The table below lists the substitution energy and maximum gap near the Fermi level of 18 point defects in crystals that contain nitrogen, as calculated with PBE in VASP 6.6.1.

```
crystal     crystal structure                                                              defect  substitution energy (eV)  max. gap near the Fermi level (eV)
V3Sb3N8                    R3                                           C-doped, cell of 28 atoms                     2.880                               0.383
Al2GaN3                P6_3mc                                          Ge-doped, cell of 48 atoms                     4.476                               2.556
Sc2InN3                 P-3m1                                           S-doped, cell of 24 atoms                     1.371                               0.874
HfGe5N8                    Pm                                           C-doped, cell of 28 atoms                     2.335                               0.661
CaCN2                    R-3m                                           B-doped, cell of 32 atoms                     1.140                               3.430
Si2GeN4                 I-42d                                          Al-doped, cell of 28 atoms                    -1.479                               2.996
Na3BN2                 P2_1/c                                          Ge-doped, cell of 24 atoms                     3.738                               0.641
Si3Ge3N8                   Pm                                           C-doped, cell of 28 atoms                     2.986                               2.123
Al5GaN6                    R3                                          Mg-doped, cell of 48 atoms                     3.324                               3.484
B4P3N                   P-43m                                          Se-doped, cell of 32 atoms                     2.286                               0.703
Ge3N4                  P6_3/m                                           B-doped, cell of 28 atoms                     0.515                               1.990
AlGa4B3N8                Pmm2                                          Cd-doped, cell of 32 atoms                     4.272                               2.131
GaN               zinc blende                                           C-doped, cell of 32 atoms                     3.315                               1.454
Ga3AlN4                  P3m1                                           O-doped, cell of 32 atoms                    -0.774                               1.796
AlGa2N3                    R3                                          Ge-doped, cell of 48 atoms                     2.450                               2.255
ScGaN2                   R-3m  Zn-doped, +1% biaxial strain in the (0001) plane, cell of 28 atoms                     1.441                               1.581
AlN               zinc blende                                          Si-doped, cell of 54 atoms                     8.476                               1.173
Si2Ge3SnN8                 Pm                                          Bi-doped, cell of 28 atoms                     4.248                               0.721
```

At the upper end of the substitution energy values stands Si-doped AlN, with 8.476 eV. At the lower end stands Al-doped Si2GeN4, with -1.479 eV. The values of the maximum gap near the Fermi level and of the substitution energy appear largely unrelated in the present selection.